**Properties of crystals of space group P-62m that contain nitrogen: elastic constant C33 and elastic constant C11**

Listed here are elastic constant C33 and elastic constant C11 for 7 crystals of space group P-62m that contain nitrogen. The values were obtained from calculations with PET-OMat-S in UPET.

```json
[
  {"crystal": "Lu3Te3N", "C33 (GPa)": 109.28, "C11 (GPa)": 78.4},
  {"crystal": "Ta4Nb2C3N3", "C33 (GPa)": 721.62, "C11 (GPa)": 547.4},
  {"crystal": "TaW2N3", "C33 (GPa)": 570.32, "C11 (GPa)": 612.7},
  {"crystal": "Sc3Te3N", "C33 (GPa)": 110.04, "C11 (GPa)": 80.8},
  {"crystal": "TaN", "C33 (GPa)": 644.69, "C11 (GPa)": 514.8},
  {"crystal": "Ta5NbN6", "C33 (GPa)": 637.20, "C11 (GPa)": 512.3},
  {"crystal": "Y3Te3N", "C33 (GPa)": 107.17, "C11 (GPa)": 85.3}
]
```

Where the elastic constant C11 is higher, the elastic constant C33 is usually higher too. One exception is given by TaW2N3 and TaN, with values of elastic constant C11 of 612.7 GPa and 514.8 GPa and values of elastic constant C33 of 570.32 GPa and 644.69 GPa. Here the crystal with the higher elastic constant C11, TaW2N3, has the lower elastic constant C33. Of the listed crystals, TaW2N3 has the highest elastic constant C11, at 612.7 GPa, and Lu3Te3N the lowest, at 78.4 GPa. A mean elastic constant C11 of 81.5 GPa is found for the 3 crystals that contain tellurium. For the others, the mean is 546.8 GPa.